## A table of lattice parameter a and minimum direct gap for crystals with the zinc-blende structure

Using VASP 6.6.1 with optB86b-vdW, the lattice parameter a and minimum direct gap of 10 crystals with the zinc-blende structure were calculated, and they are listed in the following table.

```
crystal	a (Å)	minimum direct gap (eV)
AlN	4.39	4.1
AlP	5.49	3.2
GaAs	5.71	0.2
BAs	4.81	3.2
AlSb	6.20	1.4
GaN	4.52	1.7
CuBr	5.66	0.5
LiCl	5.46	6.0
AlAs	5.71	1.9
SiC	4.37	4.6
```

The largest minimum direct gap belongs to LiCl, at 6.0 eV, while GaAs has the smallest, at 0.2 eV. The minimum direct gap and the lattice parameter a tend to move in opposite directions: a larger minimum direct gap usually goes with a smaller lattice parameter a. Compared with GaN, AlP has a larger minimum direct gap (3.2 eV against 1.7 eV) but a larger lattice parameter a (5.49 Å against 4.52 Å), which runs against the trend. The comparison of LiCl and AlN gives one more exception. For LiCl, the minimum direct gap is 6.0 eV and the lattice parameter a is 5.46 Å, while for AlN they are 4.1 eV and 4.39 Å, so here the larger minimum direct gap comes with a lattice parameter a that is larger.